Density, mean nearest-neighbour distance and formation energy of crystals that contain nitrogen

The table gives the density, mean nearest-neighbour distance and formation energy calculated for 10 crystals that contain nitrogen. The calculations were performed with SIESTA 5.4.2 at the revPBE+D3(BJ) level.

| crystal | density (g/cm³) | mean nearest-neighbour distance (Å) | formation energy (eV/atom) |
|---|---|---|---|
| La2SnS2N2 (P-6m2) | 5.655 | 2.509 | −0.995 |
| MgSnN2 (R3m) | 4.954 | 2.059 | −0.409 |
| ZnSnN2 (Pna2_1) | 6.414 | 2.058 | −0.125 |
| Sn3N4 (P6_3/m) | 5.702 | 2.057 | 0.242 |
| ZnGeN2 (Pna2_1) | 5.972 | 1.914 | −0.343 |
| MgGeN2 (R3m) | 4.269 | 1.893 | −0.532 |
| Ge3N4 (I-43d) | 5.670 | 1.872 | −0.100 |
| ZnSiN2 (Pna2_1) | 4.919 | 1.812 | −0.991 |
| ZnSiN2 (R3m) | 4.838 | 1.778 | −0.658 |
| Si3N4 (I-43d) | 3.495 | 1.743 | −1.221 |

A tendency for the density to be higher in crystals whose formation energy is higher can be seen in the table. A deviation is observed for MgGeN2 compared with La2SnS2N2. Its formation energy is higher (−0.532 eV/atom against −0.995 eV/atom), but its density (4.269 g/cm³) is lower than that of La2SnS2N2 (5.655 g/cm³). Of all entries, Sn3N4 shows the highest formation energy (0.242 eV/atom) and Si3N4 the lowest (−1.221 eV/atom).